We calculated mean nearest-neighbour distance and surface energy for 12 films with (110) faces. The method was PET-OMat-S. The program was UPET. The results are listed below.

```
crystal,crystal structure,film,mean nearest-neighbour distance (Å),surface energy (J/m²)
SnPb4Se5(110),I4/mmm,9.1 Å,2.9969,0.203
Nb8In(110),I4/mmm,20.8 Å,2.8371,2.237
NbMo(110),CsCl type,6.8 Å,2.7394,2.557
ZnTe(110),zinc blende,10.9 Å,2.6367,0.238
ZrCrRu2(110),P4/mmm,8.9 Å,2.5754,1.783
HfTiSi4(110),F222,4.3 Å,2.4584,1.788
Al2CoNi(110),P4/mmm,6.1 Å,2.4429,1.771
HfC(110),rock salt,8.1 Å,2.2288,3.384
TiC(110),rock salt,10.7 Å,2.1121,3.355
Ti4CN3(110),P4/mmm,6.3 Å,2.0805,1.210
In2O3(110),C2/m,6.4 Å,2.0795,0.761
LaB6(110),Pm-3m,8.8 Å,1.8727,2.435
```

In this table, mean nearest-neighbour distance and surface energy show no clear relation. TiC(110) and Ti4CN3(110) are close in mean nearest-neighbour distance (2.1121 Å and 2.0805 Å). They are far apart in surface energy (3.355 J/m² and 1.210 J/m²).